# Computed volume per atom and density for a set of crystals of two elements

For 9 crystals of two elements, the volume per atom and density were calculated with RPBE, using VASP 6.6.1. The results are gathered in the table below. The mean atomic mass follows from the formula alone, so it is not among the calculated results.

| crystal | structure | mean atomic mass (u) | volume per atom (Å³) | density (g/cm³) |
|---|---|---|---|---|
| CuPt | P4/nmm | 129 | 14.2 | 15.1 |
| Ta2N | C2/m | 125 | 13.8 | 15.1 |
| CdTe | zinc blende | 120 | 38.0 | 5.2 |
| GaSb | zinc blende | 96 | 31.1 | 5.1 |
| CdSe | zinc blende | 96 | 31.1 | 5.1 |
| CdS | zinc blende | 72 | 27.2 | 4.4 |
| ZnS | P6_3mc | 49 | 21.0 | 3.9 |
| AlP | CsCl type | 29 | 15.4 | 3.1 |
| TiO2 | Pbcn | 27 | 10.8 | 4.1 |

The series CdS 4.4 g/cm³, CdSe 5.1 g/cm³, CdTe 5.2 g/cm³ differs in a single element, taken further down the same group each time. Along it the density grows at every step. Crystals with a higher mean atomic mass tend to have a higher density as well.

The tendency is not without exceptions. Compare ZnS with TiO2: the mean atomic mass of ZnS, 49 u, is higher than the 27 u of TiO2, and yet the density of ZnS, 3.9 g/cm³, is lower than that of TiO2, 4.1 g/cm³. Why is ZnS the less dense crystal when its atoms are heavier? Density equals the mean atomic mass divided by the volume per atom, and in ZnS each atom has more room: 21.0 Å³ compared with 10.8 Å³ for TiO2. That accounts for it. Volumes calculated with RPBE tend to be slightly larger than measured ones, which makes the densities slightly too low.